## Results for films with (11-20) faces: electron affinity and band gap

We calculated the electron affinity and band gap of 10 films with (11-20) faces with PBE. The runs were done in SIESTA 5.4.2. The table below collects the results. We used structures relaxed previously with PBEsol.

| crystal | crystal structure | film | electron affinity (eV) | band gap (eV) |
|---|---|---|---|---|
| Hg2AsI(11-20) | R3m | 4.5 Å | 2.94 | 2.47 |
| MgZn2CdS4(11-20) | P3m1 | 9.8 Å | 3.46 | 2.71 |
| LuCuS2(11-20) | P3m1 | 7.6 Å | 2.81 | 1.74 |
| Si2GeSn(11-20) | R3m | 8.1 Å, H-capped | 3.34 | 1.18 |
| In2SbP(11-20) | R3m | 8.8 Å | 3.63 | 1.08 |
| HgCdSe2(11-20) | P3m1 | 4.3 Å | 3.46 | 2.09 |
| Al2In3P5(11-20) | R3m | 4.0 Å | 3.53 | 2.01 |
| MnZnTe2(11-20) | R3m | 8.7 Å | 4.27 | 0.40 |
| MgHgO2(11-20) | P3m1 | 10.1 Å | 5.33 | 0.64 |
| GaInSbAs(11-20) | P3m1 | 4.3 Å | 3.47 | 1.59 |

At 5.33 eV, MgHgO2(11-20) shows the largest electron affinity of the set. LuCuS2(11-20) shows the smallest, with 2.81 eV. We observe an inverse trend between the electron affinity and the band gap. Exceptions may occur. An exception appears for MgZn2CdS4(11-20) and LuCuS2(11-20). Their electron affinities are 3.46 eV and 2.81 eV, so the electron affinity of MgZn2CdS4(11-20) is larger. Their band gaps are 2.71 eV and 1.74 eV, so the band gap of MgZn2CdS4(11-20) is larger. A similar electron affinity does not imply a similar band gap here. MgZn2CdS4(11-20) and GaInSbAs(11-20) have electron affinities of 3.46 eV and 3.47 eV but band gaps of 2.71 eV and 1.59 eV.